Here you will find 13 films that contain oxygen with their minimum direct gap, ionisation energy and surface energy, each value calculated using WC as implemented in SIESTA.

| crystal | crystal structure | film | minimum direct gap (eV) | ionisation energy (eV) | surface energy (J/m²) |
|---|---|---|---|---|---|
| Rh2O3(0001) | R-3c | 9.4 Å | 0.4 | 4.88 | 1.615 |
| GeSnO4(100) | Cmmm | 12.9 Å | 0.5 | 7.89 | 1.157 |
| SnO2(001) | rutile | 4.8 Å | 0.5 | 6.15 | 2.128 |
| SnSiO4(010) | Cmmm | 12.9 Å | 1.2 | 7.38 | 1.252 |
| In2O3(0001) | R-3c | 9.7 Å | 1.4 | 7.04 | 1.231 |
| TiO2(100) | rutile | 9.3 Å | 2.4 | 7.57 | 0.877 |
| NbBO4(110) | I4_1/amd | 4.4 Å | 2.5 | 7.70 | 1.574 |
| YVO4(110) | I4_1/amd | 7.5 Å | 2.7 | 7.27 | 0.874 |
| LaVO4(100) | I4_1/amd | 11.3 Å | 3.1 | 6.93 | 0.481 |
| HfTiO4(100) | I-4m2 | 7.8 Å | 3.3 | 6.74 | 0.808 |
| K2HBrO(100) | P2_1/m | 19.0 Å | 3.7 | 4.27 | 0.214 |
| PbCO3(010) | Pnma | 5.2 Å | 3.8 | 6.42 | 0.514 |
| LaOF(11-20) | R-3m | 4.0 Å | 4.3 | 4.86 | 0.880 |

Crystals with a higher surface energy tend to have a smaller minimum direct gap, though the trend has exceptions. There are exceptions, LaOF(11-20) among them. Its surface energy (0.880 J/m²) is higher than that of LaVO4(100) (0.481 J/m²), while its minimum direct gap (4.3 eV) is larger than that of LaVO4(100) (3.1 eV). At 4.3 eV, LaOF(11-20) tops the table in minimum direct gap, while Rh2O3(0001) sits at the bottom with 0.4 eV.